Outward shift of the neighbours, maximum shift of a host atom and defect formation energy for a set of magnesium vacancies

Listed here are the outward shift of the neighbours, maximum shift of a host atom and defect formation energy of 9 magnesium vacancies, as obtained from PBEsol calculations run in VASP 6.6.1.

```
crystal      crystal structure                                                                 defect  mean outward shift of neighbours (Å)  max. shift of a host atom (Å)  defect formation energy (eV)
Mg3Cu2As2Te             P4/mmm                             Mg vacancy (6-fold site), cell of 31 atoms                                  0.01                           0.14                          1.11
Mg3Sb2                   P-3m1                             Mg vacancy (7-fold site), cell of 29 atoms                                 -0.08                           0.26                          1.84
Mg2MnB6                   C2/m                                           Mg vacancy, cell of 26 atoms                                  0.00                           0.11                          2.25
MgMn3Te4                 P-4m2                                           Mg vacancy, cell of 31 atoms                                 -0.18                           0.19                          3.13
Cs2Mg2I3Br3              P-6m2                                           Mg vacancy, cell of 29 atoms                                  0.09                           0.47                          5.01
Mg6SO5                    P2/m                             Mg vacancy (site 2 of 4), cell of 23 atoms                                  0.05                           0.47                          5.82
MgZnCdO3                    Cm  Mg vacancy, +1% biaxial strain in the (11-20) plane, cell of 23 atoms                                  0.16                           0.19                          7.46
MgZn3O4                   Amm2                                           Mg vacancy, cell of 31 atoms                                  0.21                           0.25                          8.14
Mg2Zn3O5                   R3m                             Mg vacancy (site 1 of 2), cell of 29 atoms                                  0.26                           0.30                          8.43
```

No crystal in the table exceeds the defect formation energy of the Mg vacancy in Mg2Zn3O5, which is 8.43 eV, and none falls below that of the Mg vacancy in Mg3Cu2As2Te, which is 1.11 eV. As a rule, the outward shift of the neighbours is larger where the defect formation energy is higher, though the rule is not strict. The tendency does not hold for the Mg vacancy in MgMn3Te4 and the Mg vacancy in Mg3Cu2As2Te. With 3.13 eV against 1.11 eV, the Mg vacancy in MgMn3Te4 has the higher defect formation energy, but with -0.18 Å against 0.01 Å, its outward shift of the neighbours is smaller. If we separate the 3 crystals that contain zinc from the rest, their mean defect formation energy is 8.01 eV, against 3.19 eV for the rest.